# Films with (11-20) faces: work function and density of states near the Fermi level

Listed below are 11 films with (11-20) faces together with their work function and density of states near the Fermi level, each obtained from an LDA calculation in Quantum ESPRESSO 7.5.

```
crystal         crystal structure                    film  work function (eV)  DOS within 0.2 eV of the Fermi level (states/eV per atom)
Ag2F(11-20)             CdI2 type                   4.3 Å               4.764                                                       0.24
Ge3C(11-20)                   R3m                   7.1 Å               4.512                                                       0.26
Nb2GaN3(11-20)                  –  9 Å, Ga at the surface               4.902                                                       0.27
AgAuSeS(11-20)                R3m                   4.0 Å               5.891                                                       0.35
ZnCu3(11-20)                 R-3m                   6.4 Å               4.728                                                       0.37
SrLaGe4(11-20)             P6/mmm                   4.4 Å               3.936                                                       0.42
ZrHfN2(11-20)               P-6m2                   9.4 Å               4.035                                                       0.50
InNiCu(11-20)                P3m1                   8.4 Å               4.749                                                       0.54
HfTiN2(11-20)               P-6m2                   9.0 Å               4.064                                                       0.58
HfNbN2(11-20)               P-3m1                   7.5 Å               4.228                                                       0.69
LaY(11-20)                WC type                   5.3 Å               3.084                                                       1.93
```

There is a general tendency for the work function to be smaller where the density of states near the Fermi level is higher, although the pattern is not strict. One departure from the trend involves HfNbN2(11-20) and SrLaGe4(11-20). The density of states near the Fermi level is 0.69 states/eV per atom for HfNbN2(11-20) and 0.42 states/eV per atom for SrLaGe4(11-20), whereas the work function is 4.228 eV and 3.936 eV respectively, so the work function of HfNbN2(11-20) is larger despite its higher density of states near the Fermi level. Of the crystals listed, LaY(11-20) has the highest density of states near the Fermi level, at 1.93 states/eV per atom, and Ag2F(11-20) the lowest density of states near the Fermi level, at 0.24 states/eV per atom.